Crystals of two elements: Fermi velocity and mean nearest-neighbour distance

Listed here are 15 crystals of two elements with their Fermi velocity and mean nearest-neighbour distance, calculated with r2SCAN+rVV10 in the unnamed plane-wave code.

| crystal | mean Fermi velocity (×10⁵ m/s) | mean nearest-neighbour distance (Å) |
|---|---|---|
| NiSi2 (fluorite) | 6.60 | 2.33 |
| Fe2Ni (antifluorite) | 3.47 | 2.36 |
| ThCo2 (P6/mmm) | 1.49 | 2.52 |
| ThNi2 (P6/mmm) | 3.03 | 2.56 |
| InNi3 (I4/mmm) | 1.88 | 2.57 |
| InGe (zinc blende) | 7.25 | 2.65 |
| PdRu3 (Cu3Au type) | 5.38 | 2.68 |
| CuPd3 (I4/mmm) | 2.48 | 2.69 |
| In2Rh (P4/mmm) | 7.59 | 2.73 |
| TaW (Cmmm) | 6.58 | 2.77 |
| CuAg3 (I4/mmm) | 13.09 | 2.80 |
| Hf2Cd (I4/mmm) | 3.52 | 3.06 |
| GdAg (CsCl type) | 4.36 | 3.14 |
| BiI (P6_3/mmc) | 4.91 | 3.17 |
| TmMg3 (Cu3Au type) | 1.85 | 3.31 |

The mean nearest-neighbour distance is largest for TmMg3 and smallest for NiSi2. No clear relation between the Fermi velocity and the mean nearest-neighbour distance is apparent in these data. The Fermi velocity of InNi3 (1.88 ×10⁵ m/s) is close to that of TmMg3 (1.85 ×10⁵ m/s). The mean nearest-neighbour distance, however, is 2.57 Å for InNi3 and 3.31 Å for TmMg3.